### Calculated transverse speed of sound, bulk modulus and formation energy of crystals of space group Pmm2

Below, the transverse speed of sound, bulk modulus and formation energy are listed for 14 crystals of space group Pmm2. These values were obtained from calculations with MACE-MPA-0+D3(BJ) in MACE.

| crystal | transverse speed of sound (km/s) | bulk modulus (GPa) | formation energy (eV/atom) |
|---|---|---|---|
| TaNb3N4 | 4.134 | 390.3 | −1.11 |
| KLaHf2O6 | 3.331 | 153.9 | −3.54 |
| BaZr2PbO6 | 3.190 | 146.5 | −3.05 |
| KLaZr2O6 | 3.626 | 142.3 | −3.38 |
| BaSrZrTiO6 | 3.766 | 136.0 | −3.39 |
| BaSn2PbO6 | 3.147 | 128.4 | −2.05 |
| SrSn2PbO6 | 3.198 | 128.4 | −2.05 |
| CaZn3O4 | 2.357 | 110.9 | −1.91 |
| Al2In2As3P | 2.482 | 73.7 | −0.31 |
| Al2Ga4Sb3P3 | 2.731 | 70.8 | −0.23 |
| AlGaIn2Sb3As | 2.004 | 52.5 | −0.11 |
| Ga2In2Sb3As | 1.933 | 50.0 | −0.10 |
| Cd8Te6SeS | 1.449 | 41.9 | −0.41 |
| Cd4Hg4Te6SeS | 1.352 | 40.8 | −0.26 |

A tendency can be seen for the bulk modulus to be lower where the formation energy is higher. Against this tendency, TaNb3N4 has a higher formation energy than BaSrZrTiO6 (−1.11 eV/atom against −3.39 eV/atom) and still a higher bulk modulus (390.3 GPa against 136.0 GPa).